We report the mean nearest-neighbour distance and density of 12 crystals of the CsCl type, calculated at the MS2 level with GPAW. Mean atomic masses are taken from the chemical formulas rather than from the calculations.

```
crystal  mean atomic mass (u)  mean nearest-neighbour distance (Å)  density (g/cm³)
TaRu                      141                               2.7219           15.084
ZnAu                      131                               2.7061           14.278
HfMo                      137                               2.8487           12.804
AgRu                      104                               2.6898           11.580
RuGe                       87                               2.5978           10.686
GaPd                       88                               2.6522           10.183
LiPb                      107                               3.0337            8.272
InSn                      117                               3.2110            7.608
YZn                        77                               3.0720            5.740
CsI                       130                               4.0044            4.364
CsBr                      106                               3.7497            4.354
CsCl                       84                               3.5781            3.964
```

- In this set, the mean nearest-neighbour distance spans 2.5978 Å (RuGe) to 4.0044 Å (CsI).
- The mean nearest-neighbour distance and the density broadly move in opposite directions: where the mean nearest-neighbour distance is larger, the density is mostly lower.
- TaRu and RuGe go against this trend: TaRu has the larger mean nearest-neighbour distance of the two (2.7219 Å against 2.5978 Å), yet its density is higher (15.084 g/cm³ against 10.686 g/cm³).
- Down a single group of the periodic table, the mean nearest-neighbour distance climbs step by step: CsCl 3.5781 Å, CsBr 3.7497 Å, CsI 4.0044 Å.